Calculated median optical transition energy and extinction coefficient at 589 nm of crystals of three elements

This table gathers median optical transition energy and extinction coefficient at 589 nm for 13 crystals of three elements. All of them came from rev-vdW-DF2 calculations run in VASP 6.6.1.

| crystal | median optical transition energy (eV) | extinction coefficient at 589 nm |
|---|---|---|
| LaFeO3 (P4mm) | 1.40 | 0.16 |
| Hg4Se3S (Cc) | 3.17 | 1.39 |
| B2PN (Amm2) | 3.36 | 0.81 |
| Hg4Se3S (Cm) | 3.45 | 0.80 |
| Hg4Se3S (Pm) | 3.46 | 0.82 |
| Hg4Se3S (P-1) | 3.46 | 0.75 |
| BiFeO3 (P4mm) | 3.75 | 0.97 |
| ScFeO3 (P4mm) | 4.27 | 0.59 |
| SiPb5O8 (P-1) | 4.82 | 0.12 |
| GePb5O8 (P-1) | 4.85 | 0.03 |
| SnPb5O8 (P-1) | 4.93 | 0.00 |
| NbGaF8 (Cmmm) | 9.47 | 0.00 |
| NbAlF8 (Amm2) | 10.44 | 0.00 |

No crystal in the table exceeded the median optical transition energy of NbAlF8, which came to 10.44 eV, and none fell below the 1.40 eV of LaFeO3. The extinction coefficient at 589 nm and the median optical transition energy tended to move in opposite directions in this table.

Not every pair followed this tendency. BiFeO3 had the higher extinction coefficient at 589 nm (0.97 against 0.16 for LaFeO3), yet its median optical transition energy was higher: 3.75 eV against 1.40 eV. The series SiPb5O8 4.82 eV, GePb5O8 4.85 eV, SnPb5O8 4.93 eV replaced one element by the next one down its group, and the median optical transition energy rose with each step.